## Minimum direct gap and effective hole mass in a set of crystals that contain sulfur

This table presents the minimum direct gap and effective hole mass of 13 crystals that contain sulfur. The values were computed with vdW-DF-C09 using SIESTA 5.4.2.

\begin{tabular}{lrr}
\hline
crystal & minimum direct gap (eV) & hole mass (mₑ) \\
\hline
Ag2PbS2 (P-3m1) & 0.392 & 1.0 \\
Li2ZnSnS4 (I-42m) & 1.657 & 0.6 \\
Sn3Se2S4 (C2/m) & 0.825 & 0.6 \\
HfPtS4 (P2/m) & 0.792 & 0.5 \\
BiSeS (C2/m) & 0.878 & 0.5 \\
CdZnS2 (P3m1) & 1.346 & 0.5 \\
Al4Se3S (P3m1) & 2.173 & 0.4 \\
MgZnCd2S4 (Cm) & 1.719 & 0.4 \\
ZnS (P6\_3mc) & 2.284 & 0.4 \\
AgGaS2 (I-42d) & 1.046 & 0.4 \\
CdS (P6\_3mc) & 1.190 & 0.3 \\
PSeS (C2/m) & 0.593 & 0.3 \\
SnPbSeS (Amm2) & 0.584 & 0.1 \\
\hline
\end{tabular}

Of all the entries, ZnS shows the largest minimum direct gap (2.284 eV) and Ag2PbS2 the smallest (0.392 eV). The values of the effective hole mass and the minimum direct gap vary independently of each other in this table, as far as can be seen. Averaged over the 4 crystals that contain zinc, the minimum direct gap is 1.752 eV. For the remaining crystals the average is 0.941 eV.